Computed extinction coefficient at 589 nm and effective electron mass for crystals that contain sulfur

We calculated the extinction coefficient at 589 nm and effective electron mass of 6 crystals that contain sulfur using PBEsol as implemented in VASP, and the results are collected in the following table.

```
crystal	structure	extinction coefficient at 589 nm	electron mass (mₑ)
AlGaTeS2	Imm2	0.04	0.344
CaAg2S2	P-3m1	0.33	0.150
Ba3AsPS8	P3m1	0.11	0.360
Mg4GaInAg2S8	Amm2	0.17	0.207
Al3GaTe2Se2S2	P1	0.08	0.348
YCuS2	P-4m2	0.31	0.291
```

Of all entries, Ba3AsPS8 shows the largest effective electron mass, 0.360 mₑ, and CaAg2S2 the smallest, 0.150 mₑ. Across the table, the extinction coefficient at 589 nm generally runs opposite to the effective electron mass: where the effective electron mass is larger, the extinction coefficient at 589 nm is usually lower. Not all pairs follow the trend. For Ba3AsPS8, the effective electron mass is larger than for AlGaTeS2 (0.360 mₑ against 0.344 mₑ), while the extinction coefficient at 589 nm of Ba3AsPS8 (0.11) is higher than that of AlGaTeS2 (0.04).